The density and volume per atom shown here were obtained from PBE calculations in Quantum ESPRESSO for 10 crystals of three elements.

| crystal | structure | density (g/cm³) | volume per atom (Å³) |
|---|---|---|---|
| FeNiPt2 | P4/mmm | 15.194 | 13.79 |
| CoPt2Si6 | I4/mmm | 7.568 | 15.06 |
| KW3O9 | P6mm | 6.577 | 14.27 |
| TaSbO5 | I4mm | 4.829 | 18.80 |
| ZnBeO2 | I-42d | 4.764 | 9.27 |
| MnCrS2 | P4/mmm | 4.353 | 16.31 |
| YB5C | P4mm | 3.860 | 9.52 |
| ScAlN2 | Cm | 3.376 | 12.29 |
| K3I2Br | P-3m1 | 2.914 | 42.84 |
| Al2PN | P3m1 | 2.690 | 15.27 |

Within this set of crystals, volume per atom and density showed no clear connection. To obtain the density, the mean atomic mass (in u) was divided by the volume per atom (in Å³), and the quotient was multiplied by 1.6605 to express it in g/cm³. Of all the crystals in the table, K3I2Br had the largest volume per atom (42.84 Å³), and ZnBeO2 had the smallest volume per atom (9.27 Å³).

Volumes calculated with PBE are usually a little larger than measured values, so the resulting densities are a little too low.